## Calculated values of volume per atom and density of states near the Fermi level for crystals that contain tungsten

The table below lists the volume per atom and density of states near the Fermi level of 8 crystals that contain tungsten, as they were calculated with PBE in CP2K.

| crystal | structure | volume per atom (Å³) | DOS within 0.2 eV of the Fermi level (states/eV per atom) |
|---|---|---|---|
| Hf2WMoN4 | C2/m | 10.903 | 0.25 |
| TiWO4 | I-4m2 | 11.148 | 0.34 |
| KWN2F | P4/mmm | 13.354 | 0.32 |
| RbWN2F | P4/mmm | 14.014 | 0.34 |
| ReW4 | R-3m | 15.790 | 0.66 |
| W4Mo | R-3m | 16.006 | 0.49 |
| NbW | R-3m | 17.462 | 1.16 |
| TaWGe2 | P4/mmm | 17.648 | 0.77 |

The volume per atom and the density of states near the Fermi level went largely together: a larger volume per atom usually came with a higher density of states near the Fermi level. One exception was KWN2F: its volume per atom was larger than that of TiWO4 (13.354 Å³ against 11.148 Å³), yet its density of states near the Fermi level, 0.32 states/eV per atom, was lower than the 0.34 states/eV per atom of TiWO4. Of all the crystals listed, NbW had the highest density of states near the Fermi level and Hf2WMoN4 the lowest.